Screening of films with (11-20) faces by mean nearest-neighbour distance, surface energy and band gap

Using the unnamed code with PBE, we computed the mean nearest-neighbour distance, surface energy and band gap for a set of 7 films with (11-20) faces, listed in the table that follows.

```
crystal         crystal structure   film  mean nearest-neighbour distance (Å)  surface energy (J/m²)  band gap (eV)
CdHgSeS(11-20)               P3m1  4.3 Å                                 2.51                   0.15          1.799
Cd4SeS3(11-20)               P3m1  8.5 Å                                 2.52                   0.28          1.753
PdPtF6(11-20)                 R-3  5.3 Å                                 1.93                   0.56          0.000
YAuGe(11-20)               P6_3mc  4.5 Å                                 2.78                   1.13          0.000
WO3(11-20)                 P6/mmm  5.0 Å                                 1.82                   1.82          0.000
VSiC2(11-20)                 P3m1  6.3 Å                                 1.85                   2.17          0.000
HfTaC2(11-20)                R-3m  8.0 Å                                 2.18                   3.38          0.000
```

On the whole, the band gap and the surface energy run against each other: where the band gap is larger, the surface energy tends to be lower. The surface energy spans from 0.15 J/m² for CdHgSeS(11-20) up to 3.38 J/m² for HfTaC2(11-20).